### Calculated minimum direct gaps for crystals that contain sulfur

The numbers below are calculated, not measured: minimum direct gaps for 15 crystals that contain sulfur, obtained with revPBE in GPAW. Before these calculations, the structures had been relaxed with a different method, PBE. The mean atomic mass column needs no calculation at all, since the formula fixes it.

| crystal | minimum direct gap (eV) | mean atomic mass (u) |
|---|---|---|
| ZnS (wurtzite) | 2.194 | 48.7 |
| BeSO4 (I-4) | 7.274 | 17.5 |
| ZnCdHgS3 (P3m1) | 0.612 | 79.1 |
| Co2SbAsS2 (P2_1) | 0.707 | 63.1 |
| Pb6Se5S (C2/m) | 0.460 | 139.2 |
| Zn2SeS (P-4m2) | 1.601 | 60.4 |
| Mg3Cd3Se5S (P3m1) | 1.217 | 69.8 |
| GaCdS2Cl (P2/m) | 0.854 | 56.3 |
| MgCdTeS (R3m) | 0.817 | 74.1 |
| Zn3CdTe3S (Pmm2) | 0.659 | 90.4 |
| Cu2BiSbS4 (P2_1/m) | 0.796 | 73.3 |
| Be3Cd3Se5S (P3m1) | 1.015 | 65.9 |
| MgCdSeS (P3m1) | 1.421 | 61.9 |
| LaLuTa2S8 (Cm) | 0.774 | 77.7 |
| PtTeS (F-43m) | 0.845 | 118.2 |

- On the whole, mean atomic mass and minimum direct gap move in opposite directions here. Where the mean atomic mass is higher, the minimum direct gap is usually smaller.
- Compare PtTeS with Co2SbAsS2. Although PtTeS has the higher mean atomic mass, 118.2 u against 63.1 u, its minimum direct gap of 0.845 eV is larger than that of Co2SbAsS2, 0.707 eV.
- If you sort by minimum direct gap, BeSO4 comes out on top with 7.274 eV and Pb6Se5S at the bottom with 0.460 eV.